**Densities of states near the Fermi level computed for crystals that contain iridium**

For 11 crystals that contain iridium, the densities of states near the Fermi level were calculated at the PBEsol level using VASP. The results are collected in the following table. Before the calculations, each structure was relaxed using PBE. The mean atomic mass follows from the formula alone and is not computed.

| crystal | DOS within 0.2 eV of the Fermi level (states/eV per atom) | mean atomic mass (u) |
|---|---|---|
| PdIr2 (I4/mmm) | 1.336 | 164 |
| PdIr (P4/mmm) | 1.307 | 149 |
| PdIrGe (P4/nmm) | 0.690 | 124 |
| AlIr (P3m1) | 0.524 | 110 |
| Mn2Pt3Ir3B2 (P4mm) | 0.495 | 129 |
| TaIrSi2 (Pmn2_1) | 0.400 | 107 |
| NiPd2IrGe2 (P-4m2) | 0.388 | 102 |
| CaIrSi3 (I4mm) | 0.381 | 63 |
| CoIrSi4 (P4/mmm) | 0.352 | 61 |
| Al4NiCu2Ir (Pmmm) | 0.336 | 61 |
| NiPtIr2Si4 (Pm) | 0.198 | 94 |

Crystals with a higher density of states near the Fermi level tend to have a higher mean atomic mass as well. The trend does not hold for every pair. CoIrSi4 has the higher density of states near the Fermi level (0.352 states/eV per atom against 0.198 states/eV per atom), yet its mean atomic mass is lower than that of NiPtIr2Si4 (61 u against 94 u). Split the table into the 4 crystals that contain palladium and the rest. The mean density of states near the Fermi level is 0.930 states/eV per atom for the first group and 0.384 states/eV per atom for the second.

These results say nothing about whether each crystal can be made, and some of the crystals are known only from calculations.